### Computed volume per atom, formation energy and density for crystals that contain aluminium

Calculated values of the volume per atom, formation energy and density are reported for 9 crystals that contain aluminium. VASP 6.6.1 was used throughout, with r2SCAN as the method. No calculation is involved in the mean atomic mass, which is fixed by the formula of each compound.

| crystal | structure | volume per atom (Å³) | mean atomic mass (u) | formation energy (eV/atom) | density (g/cm³) |
|---|---|---|---|---|---|
| TiAlWC | P-3m1 | 13.4 | 67.67 | -0.441 | 8.4 |
| AlMo4C3 | P6_3/mmc | 12.1 | 55.85 | -0.044 | 7.7 |
| AlIn2N3 | C2/m | 11.4 | 49.77 | -0.271 | 7.3 |
| BaAl2SnO6 | R32 | 11.0 | 40.60 | -2.612 | 6.1 |
| LaScAl2O6 | P4/mmm | 10.1 | 33.38 | -3.439 | 5.5 |
| Al2GaN3 | P-3m1 | 8.6 | 27.62 | -1.069 | 5.3 |
| AlIn3Sb4 | P-43m | 33.7 | 107.31 | -0.241 | 5.3 |
| YAlN2 | R-3m | 11.4 | 35.98 | -1.496 | 5.2 |
| TiAl | P4/nmm | 16.3 | 37.42 | -0.193 | 3.8 |

The largest volume per atom in the table is found for AlIn3Sb4 (33.7 Å³), and the smallest for Al2GaN3 (8.6 Å³). On the whole, crystals with a larger volume per atom are found to have a higher mean atomic mass. An exception is found for TiAl and AlMo4C3. The volume per atom of TiAl is larger (16.3 Å³ against 12.1 Å³), yet its mean atomic mass is lower (37.42 u against 55.85 u). It should be kept in mind that such calculations give no indication of whether every one of these crystals can be synthesized. Some are known only on paper.